## Status of the band gap and net spin moment per atom calculations for crystals that contain manganese

In this round I calculated band gap and net spin moment per atom for 11 crystals that contain manganese using Quantum ESPRESSO with revPBE, and I list the values here. The crystal structures used here had already been relaxed with PBE before I ran these calculations.

```
crystal       structure  band gap (eV)  net moment per atom (μB)
MnNiH4             Cmmm          0.000                     0.560
MnNiCl4            Cmmm          0.160                     0.500
LiNbMnO4         P4_322          1.274                     0.714
Na2MnCl4           Pbam          2.221                     0.714
Na4MnNiCl8         P2/m          0.654                     0.500
MnNi3        Cu3Au type          0.000                     1.248
Mn3CrO6              R3          0.000                     0.300
MnIrBi2O6          P4mm          0.000                     0.428
Mg2Mn4SeS5         P3m1          0.462                     1.667
Ba2MnHgO4        P4/mmm          0.196                     0.000
MnFe2Ni7Pt2        Pmmm          0.000                     1.220
```

As far as these results go, there is no clear link between band gap and net spin moment per atom. Whether all of these crystals can actually be made is not shown by calculations like these, and some of them exist only on paper.